Below, 18 crystals that contain zinc are compared by their formation energy, band gap and density. Every entry is a calculated result, obtained with WC in SIESTA 5.4.2.

```
crystal             formation energy (eV/atom)  band gap (eV)  density (g/cm³)
HfZn2SiO6 (R3)                          -2.473           3.51              7.2
ZnSiO3 (R32)                            -2.194           3.32              5.2
ZnBe3Se4 (P3m1)                         -0.678           2.73              4.6
BaZnO2 (Cmcm)                           -2.233           2.29              6.4
MgZnO2 (Pmc2_1)                         -2.231           2.02              4.2
MgZn2Cd2S5 (R3m)                        -0.862           1.64              4.0
MgZnCdSe3 (P3m1)                        -0.791           1.14              4.7
K4ZnSb2 (C222_1)                        -0.438           0.98              2.9
Mg2Zn3Cd3O8 (Pm)                        -1.630           0.60              5.5
MgZnCd2O4 (Pm)                          -1.573           0.55              5.6
ZnHgSeS (P3m1)                          -0.441           0.36              6.4
Zn2TeS (R3m)                            -0.431           0.30              5.0
Mg2ZnSnO4 (Cmmm)                        -1.892           0.16              5.3
ZnNi (R-3m)                             -0.177           0.00              8.9
ScZn3C2 (P6/mmm)                         0.610           0.00              6.1
LaZn2GaAs (P4/nmm)                      -0.513           0.00              7.0
ZnPbSeS (Pmm2)                          -0.428           0.00              6.3
NbZn3 (Cu3Au type)                      -0.162           0.00              8.3
```

A larger band gap usually goes together with a lower formation energy in this table. The tendency does not hold for ZnBe3Se4 and Mg2ZnSnO4. Of the two, ZnBe3Se4 has the larger band gap, at 2.73 eV compared with 0.16 eV. Its formation energy, however, is higher: -0.678 eV/atom compared with -1.892 eV/atom. Averaged over the 7 crystals that contain oxygen, the formation energy is -2.032 eV/atom. The remaining crystals average -0.392 eV/atom. The formation energy ranges from -2.473 eV/atom for HfZn2SiO6 to 0.610 eV/atom for ScZn3C2.